For this exercise, the band gaps of 15 crystals that contain sulfur were calculated with PBE+D3(BJ), using Quantum ESPRESSO, and collected in the table below. The structures used here had first been relaxed with a different method, PBE. Unlike the other columns, the mean atomic mass was not calculated but taken from the chemical formula. As is usual for PBE+D3(BJ), the calculated band gaps were likely smaller than measured ones.

```
crystal,mean atomic mass (u),band gap (eV)
NaS (P-62m),28,0.855
NaS (NiAs type),28,0.000
CuS2 (Pnnm),43,0.000
BaCSNCl (P2_1/m),46,4.126
CuS (P4_2/mmc),48,0.000
NaInGeS4 (P6_3),48,1.053
ZnS (P6_3mc),49,2.038
ZnS (R3m),49,2.028
K5AuCS (R3m),55,0.000
Zn5Se2S3 (R3m),58,1.378
Mg3Zn2Cd3Se3S5 (Cm),59,1.553
Zn2SeS (P6_3mc),60,1.346
Zn7Se5S2 (R3m),65,1.184
La2CdS4 (spinel),74,1.147
Cd4TeS3 (Amm2),84,0.213
```

Sorting the crystals by mean atomic mass left their band gap values in no recognisable order.